Computed distance to the site's neighbours and change in volume per atom for a set of point defects in crystals that contain gallium

This table collects the distance to the site's neighbours and change in volume per atom of 12 point defects in crystals that contain gallium. The values come from r2SCAN calculations carried out in VASP 6.6.1.

| crystal | crystal structure | defect | mean distance to neighbours (Å) | change in volume (%) |
|---|---|---|---|---|
| AlGa2In3Sb6 | P3m1 | Mg-doped, cell of 36 atoms | 2.756 | −0.635 |
| Ga5Pd | I4/mcm | Au-doped, cell of 24 atoms | 2.726 | 1.595 |
| Al7GaSb4As4 | Cm | 25% Sn | 2.669 | 0.116 |
| Ga2Pt | antifluorite | Au-doped, cell of 24 atoms | 2.639 | 0.978 |
| AlGa4As5 | Imm2 | Sn-doped, cell of 30 atoms | 2.637 | 2.840 |
| AlGa3Sb4 | P3m1 | As-doped, cell of 32 atoms | 2.530 | −1.369 |
| Al2GaAs3 | P3m1 | Si-doped, cell of 24 atoms | 2.419 | −0.077 |
| Ga5As3P2 | I-4m2 | Si-doped, cell of 30 atoms | 2.382 | −0.176 |
| ScAl2GaO6 | P-3m1 | 4.17% Cl | 2.319 | 4.515 |
| GaCuS2 | I-42d | Zn-doped, cell of 32 atoms | 2.318 | −0.033 |
| CrGaO3 | R3c | 25% Ge | 1.940 | 1.390 |
| GaPbBO4 | Pnma | Si-doped, cell of 28 atoms | 1.816 | −5.391 |

The change in volume per atom ranges from −5.391 % for Si-doped GaPbBO4 to 4.515 % for ScAl2GaO6 with 4.17% Cl. Knowing the change in volume per atom of a crystal in this table says little about its distance to the site's neighbours.